The table covers 14 crystals of space group R-3m. For each one it lists the volume per atom, elastic constant C11 and elastic constant C13, as calculated in the unnamed code with PBEsol.

| crystal | volume per atom (Å³) | C11 (GPa) | C13 (GPa) |
|---|---|---|---|
| K4PCl | 37.29 | 24.05 | 7 |
| CsLaS2 | 31.51 | 73.85 | 25 |
| Cu4GeTe5 | 20.61 | 118.38 | 66 |
| Mg2SeS | 18.79 | 135.59 | 39 |
| CuAgSn | 18.79 | 146.31 | 61 |
| SrHfP2 | 21.86 | 148.91 | 57 |
| Lu4Zn2CuIr | 19.17 | 162.42 | 56 |
| SiGe | 21.28 | 163.47 | 35 |
| LuCuO2 | 14.30 | 197.04 | 103 |
| Ta2Nb3 | 17.57 | 257.11 | 160 |
| Ti3Co4Cu | 11.97 | 304.14 | 140 |
| Mg3Zn2O5 | 9.49 | 311.62 | 91 |
| YHfN2 | 12.62 | 434.20 | 129 |
| Ti3Nb2N5 | 9.78 | 529.26 | 229 |

The elastic constant C11 runs from 24.05 GPa for K4PCl up to 529.26 GPa for Ti3Nb2N5. Compare elastic constant C11 and volume per atom and you find that the higher the elastic constant C11, the smaller the volume per atom, in most but not all cases. The tendency does not hold everywhere. Take SiGe and Mg2SeS: SiGe has the higher elastic constant C11, 163.47 GPa against 135.59 GPa, but its volume per atom of 21.28 Å³ is larger than the 18.79 Å³ of Mg2SeS.